The numbers below are calculated, not measured: maximum shift of a host atom and defect formation energy for 9 rhodium vacancies, obtained with PET-OMAD-S in UPET 0.3.1.

| crystal | crystal structure | defect | max. shift of a host atom (Å) | defect formation energy (eV) |
|---|---|---|---|---|
| Pt5Rh3 | I4/mmm | Rh vacancy (next to 10 Pt and 2 Rh), −0.5% biaxial strain in the (001) plane, cell of 31 atoms | 0.05 | 1.0 |
| HfRh3 | Cu3Au type | Rh vacancy, cell of 31 atoms | 0.04 | 1.2 |
| Li2GaRh | F-43m | Rh vacancy, cell of 31 atoms | 0.22 | 1.2 |
| LiHf2InRh4 | R-3m | Rh vacancy (next to 4 Hf, 1 In, 3 Li and 6 Rh), cell of 31 atoms | 0.12 | 2.2 |
| LiRh2Si2 | P4/mbm | Rh vacancy, cell of 29 atoms | 0.07 | 2.5 |
| Zr2Rh | I4/mcm | Rh vacancy, cell of 23 atoms | 0.06 | 2.7 |
| Zr2Rh3Mo | R-3m | Rh vacancy, cell of 23 atoms | 0.11 | 2.7 |
| Al5Rh | Amm2 | Rh vacancy, cell of 35 atoms | 0.13 | 2.9 |
| LiAl2Rh | Heusler | Rh vacancy, cell of 31 atoms | 0.03 | 2.9 |

In this table I can't see any clear relation between maximum shift of a host atom and defect formation energy. Of all the entries, the Rh vacancy in LiAl2Rh has the smallest maximum shift of a host atom (0.03 Å), while the Rh vacancy in Li2GaRh has the largest (0.22 Å).

Note on conventions: neutral defects only, and energies relative to the pure elements as the source or sink of atoms.